Calculated interlayer binding energy and layer spacing of sheets that contain tellurium

The table below gives the interlayer binding energy and layer spacing of 8 sheets that contain tellurium, calculated with PBE+D3(BJ) in VASP.

| crystal | form | binding energy of the two layers (J/m²) | layer spacing (Å) |
|---|---|---|---|
| ScSbTeSe2 | parallel, Te over Se | 0.27 | 10.40 |
| MoTeSe | parallel, Te over Se | 0.36 | 7.29 |
| Pt3Te2Se4 | parallel, Se over Se | 0.38 | 15.82 |
| HfTeS | parallel, S over a hollow | 0.39 | 6.57 |
| BiSbTeSe2 | turned 180°, Se over Sb | 0.39 | 9.82 |
| NbTeSe | parallel, Se over Te | 0.40 | 7.07 |
| SnTeSe | turned 180°, Te over Te | 0.43 | 5.98 |
| ZrTeSe | turned 180°, Te over a hollow | 0.48 | 6.50 |

There is a general tendency for the interlayer binding energy to be lower where the layer spacing is larger. For Pt3Te2Se4 and ScSbTeSe2 the tendency is reversed. The layer spacing is 15.82 Å for Pt3Te2Se4 and 10.40 Å for ScSbTeSe2, while the interlayer binding energy is 0.38 J/m² and 0.27 J/m², so that the interlayer binding energy of Pt3Te2Se4 is higher despite its larger layer spacing. At 15.82 Å, the layer spacing of Pt3Te2Se4 is the largest in the table. That of SnTeSe, at 5.98 Å, is the smallest.